Worked example: formation energy and mean nearest-neighbour distance of crystals that contain nickel

The table holds calculated formation energy and mean nearest-neighbour distance for 16 crystals that contain nickel. The method was PET-OMat-S, and the program was UPET 0.3.1. The mean atomic mass is not a calculated result. It follows from the formula.

```
crystal            structure  formation energy (eV/atom)  mean atomic mass (u)  mean nearest-neighbour distance (Å)
SrZrNi10              P6/mmm                       -0.13                    64                               2.4727
CoNiC4                  R-3m                        1.69                    28                               1.9785
Fe2NiPtB4                 Pm                       -0.18                    51                               1.9868
Nb8GaNi2Si              P422                       -0.27                    80                               2.5859
Fe2CoNi5              P4/mmm                       -0.08                    58                               2.4783
Ni3IrSi3Ge                Pm                       -0.47                    66                               2.3343
Sc2Ni2Br3N3            P-6m2                       -0.38                    49                               2.2029
Fe4Ni3                  C2/m                        0.09                    57                               2.4342
TiNbAl3Ni3               R3m                       -0.43                    50                               2.5025
In6Ni2CuAg3Au3            R3                       -0.07                   119                               2.7087
La2InNi2              P4/mbm                       -0.45                   102                               2.8276
MnCoNi2                 P3m1                        0.03                    58                               2.4568
FeNi3                  Fm-3m                        0.04                    58                               2.4357
Ni2Ru           antifluorite                        0.77                    73                               2.4222
NiAg3                  P-6m2                        0.16                    96                               2.7346
La2InNiSb4             P-4m2                       -0.62                   117                               3.0371
```

Sort the crystals by mean atomic mass. The mean nearest-neighbour distance then mostly grows as well. So a higher mean atomic mass tends to mean a larger mean nearest-neighbour distance. The trend has exceptions. One is Ni3IrSi3Ge. Its mean atomic mass is 66 u, above the 50 u of TiNbAl3Ni3. But its mean nearest-neighbour distance, 2.3343 Å, is smaller than the 2.5025 Å of TiNbAl3Ni3. Of all the crystals, La2InNiSb4 has the largest mean nearest-neighbour distance. It is 3.0371 Å. At the other end stands CoNiC4, with 1.9785 Å.